## Overview of minimum direct gaps in crystals of four elements

We ran WC calculations in ABINIT for 8 crystals of four elements, and the table shows the resulting minimum direct gaps. The geometries going into these calculations come from a prior relaxation with PBEsol. The mean atomic mass column needs no calculation of its own, since the formula fixes it.

```
crystal     structure  mean atomic mass (u)  minimum direct gap (eV)
Si8GeSnC10         Pm                 26.81                      1.0
AlCdSbS4          I-4                 55.63                      1.5
YAl2GaN4        P-42m                 33.58                      2.5
HfSi2GeO8        Imm2                 36.27                      2.7
TiZnBi2O6          R3                 62.72                      2.8
Hf2SiSnO8         P-1                 52.65                      3.0
Sr3HfSnO7        I4mm                 56.00                      3.4
BaSrW2O8          I-4                 60.05                      4.5
```

Crystals with a higher mean atomic mass tend to have a larger minimum direct gap as well, though not in every case. An example that goes the other way: the mean atomic mass of AlCdSbS4 (55.63 u) is higher than that of HfSi2GeO8 (36.27 u), and still AlCdSbS4 has a smaller minimum direct gap, 1.5 eV compared with 2.7 eV.